Calculation of distance to the site's neighbours, change in volume per atom and gap between filled and empty levels for molybdenum-doped crystals

The table lists the distance to the site's neighbours, change in volume per atom and gap between filled and empty levels of 11 molybdenum-doped crystals, as calculated at the r2SCAN level with the unnamed code.

```
crystal     crystal structure                      defect  mean distance to neighbours (Å)  change in volume (%)  gap between filled and empty levels (eV)
ScV2AgO7                   C2  Mo-doped, cell of 33 atoms                             1.82                  0.46                                       0.3
SiC                    P6_3mc  Mo-doped, cell of 48 atoms                             2.03                  1.61                                       0.5
Al2O3                    R-3c  Mo-doped, cell of 40 atoms                             2.07                  2.76                                       2.8
Al2GaInO6                  R3  Mo-doped, cell of 40 atoms                             2.10                  2.87                                       1.0
Na3SbSeS3                 R3m  Mo-doped, cell of 32 atoms                             2.28                 −1.11                                       0.0
Cu2ZnSnS4                 I-4  Mo-doped, cell of 40 atoms                             2.32                 −1.02                                       0.6
ZnS               zinc blende  Mo-doped, cell of 32 atoms                             2.35                  0.51                                       0.8
CdSiP2                  I-42d  Mo-doped, cell of 40 atoms                             2.36                 −0.93                                       0.8
Cu2ZnSnSe4                I-4  Mo-doped, cell of 32 atoms                             2.46                 −1.26                                       0.3
Ge                    diamond  Mo-doped, cell of 54 atoms                             2.49                  0.40                                       0.4
GeTe                      R3m  Mo-doped, cell of 32 atoms                             2.93                 −1.75                                       0.0
```

For the 3 entries that contain oxygen, the gap between filled and empty levels averages 1.4 eV. The remaining entries average 0.4 eV. A larger gap between filled and empty levels is, in most cases, accompanied by a larger change in volume per atom. Not every pair fits. For Mo-doped Cu2ZnSnS4 the gap between filled and empty levels is 0.6 eV and the change in volume per atom is −1.02 %. For Mo-doped ScV2AgO7 they are 0.3 eV and 0.46 %. The change in volume per atom of Mo-doped Cu2ZnSnS4 is smaller, although its gap between filled and empty levels is larger. An exception is likewise recorded for Mo-doped CdSiP2 relative to Mo-doped SiC. The larger gap between filled and empty levels belongs to Mo-doped CdSiP2, at 0.8 eV against 0.5 eV, yet a change in volume per atom of −0.93 % is obtained for Mo-doped CdSiP2, which is smaller than the 1.61 % of Mo-doped SiC.